## Calculated distance to the site's neighbours and density of states near the Fermi level for point defects in crystals that contain selenium

For 7 point defects in crystals that contain selenium, the distance to the site's neighbours and density of states near the Fermi level below were calculated with PBEsol in VASP.

```
crystal      crystal structure                      defect  mean distance to neighbours (Å)  DOS within 0.4 eV of the Fermi level (states/eV per atom)
HfPtTeSe3                    –                25% P, sheet                           2.4581                                                       0.18
InAgSe2                   R-3m  Ga-doped, cell of 28 atoms                           2.6643                                                       0.36
ThMnSe3                   Cmcm                     16.7% P                           2.7118                                                       0.49
SnSb2Te2Se2               R-3m  Ga-doped, cell of 28 atoms                           2.7814                                                       0.39
HfSnSe2S2                    –             8.33% Cl, sheet                           2.7832                                                       0.10
TiWBSe                   P-6m2  Cl-doped, cell of 32 atoms                           2.7950                                                       0.43
GaIn2Te2Se                P3m1                      25% Pb                           3.2029                                                       0.37
```

The density of states near the Fermi level is highest for ThMnSe3 with 16.7% P (0.49 states/eV per atom) and lowest for HfSnSe2S2 with 8.33% Cl (0.10 states/eV per atom). There is no evident relation between density of states near the Fermi level and distance to the site's neighbours in these data.